Volume per atom and band gap of crystals that contain strontium, computed values

For 10 crystals that contain strontium, the volume per atom and band gap given here were obtained from r2SCAN calculations carried out with the unnamed code. Unlike the other columns, the mean atomic mass is derived from the formula rather than calculated.

```
crystal                volume per atom (Å³)  band gap (eV)  mean atomic mass (u)
SrCaCd4Sb4 (C2/m)                    29.901           0.42                 106.4
BaSr5GaBiO2 (P4/mmm)                 27.865           0.00                  88.6
Sr2NiCuAs2 (P-6m2)                   21.923           0.00                  74.6
SrCuGe3 (Fmm2)                       19.958           0.00                  73.8
BaSrZr2O6 (P4/mmm)                   14.568           3.81                  50.3
BaSrZrSnO6 (P4_2/mmc)                14.127           5.01                  53.1
Sr4ZrHfTi2O12 (Pmm2)                 13.217           3.19                  45.4
SrCaSn2O6 (Fm-3m)                    13.174           2.40                  46.1
Sr3Ru2O7 (I4/mmm)                    13.124           0.00                  48.1
Sr3Ti2O7 (I4/mmm)                    12.907           2.35                  39.2
```

Among the entries, SrCaCd4Sb4 has the largest volume per atom at 29.901 Å³, while Sr3Ti2O7 has the smallest, at 12.907 Å³. The mean atomic mass and the volume per atom tend to rise together: where the mean atomic mass is higher, the volume per atom is mostly larger too. Sr3Ru2O7 and Sr4ZrHfTi2O12 go against this: Sr3Ru2O7 has the higher mean atomic mass of the two (48.1 u against 45.4 u), yet its volume per atom is smaller (13.124 Å³ against 13.217 Å³).